For each of 17 crystals that contain zinc, the minimum direct gap and mean nearest-neighbour distance were calculated with HSE06 using the unnamed code and are given in the table below.

| crystal | structure | minimum direct gap (eV) | mean nearest-neighbour distance (Å) |
|---|---|---|---|
| Zn2HgTe3 | I2_12_12_1 | 0.62 | 2.73 |
| ZnTe | P6_3mc | 2.17 | 2.66 |
| Zn2Cd3Te3S2 | R3m | 0.80 | 2.58 |
| Mg2Zn2HgSe5 | I-4m2 | 1.86 | 2.53 |
| Zn4CdTeSe4 | R3m | 0.66 | 2.51 |
| Zn2Cd2SeS3 | R3m | 2.17 | 2.45 |
| Mg2ZnSe2S | Cmc2_1 | 3.49 | 2.43 |
| ZnCdSi2As4 | I-4 | 1.66 | 2.41 |
| Mg2Zn3SeS4 | I-4m2 | 3.48 | 2.40 |
| MgZnS2 | P3m1 | 3.62 | 2.38 |
| ZnS | P3m1 | 3.28 | 2.35 |
| Cu2ZnSnS4 | I-42m | 1.26 | 2.34 |
| SrZnO2 | Pnma | 3.85 | 2.11 |
| MgZn2N2 | P-3m1 | 1.46 | 2.08 |
| TiZnO3 | R-3 | 4.89 | 1.90 |
| ZnSiO3 | R-3 | 6.15 | 1.81 |
| Mg2ZnC3N6 | C2/m | 4.65 | 1.46 |

Most crystals with a larger mean nearest-neighbour distance show a smaller minimum direct gap. One exception is Mg2ZnSe2S against MgZn2N2: Mg2ZnSe2S has the larger mean nearest-neighbour distance (2.43 Å against 2.08 Å), yet its minimum direct gap is larger (3.49 eV against 1.46 eV). The mean nearest-neighbour distance ranges from 1.46 Å for Mg2ZnC3N6 to 2.73 Å for Zn2HgTe3.